For 11 crystals with the Heusler structure, volume per atom and density were calculated with SevenNet-0, using SevenNet 0.13.0. The results are tabulated below.

```
crystal  volume per atom (Å³)  density (g/cm³)
TaWMo2                  16.47             14.0
TaNbMo2                 16.98             11.4
LiLu2Pt                 20.43             11.2
NiAg2Sn                 17.37              9.4
MnCd2Rh                 17.34              9.2
Mo2SiGe                 14.83              8.2
KTl2Bi                  34.07              8.0
LiMnPd2                 14.42              7.9
MnFe2Si                 10.89              7.4
ZrTiNi2                 15.16              7.0
LiSc2Pt                 18.12              6.7
```

The largest volume per atom in the table belongs to KTl2Bi (34.07 Å³), the smallest to MnFe2Si (10.89 Å³). No clear link between density and volume per atom appears in these data. To get density in g/cm³, divide the mean atomic mass in u by the volume per atom in Å³ and multiply by 1.6605. KTl2Bi and LiMnPd2 have nearly the same density (8.0 g/cm³, 7.9 g/cm³) but clearly different volume per atom (34.07 Å³, 14.42 Å³).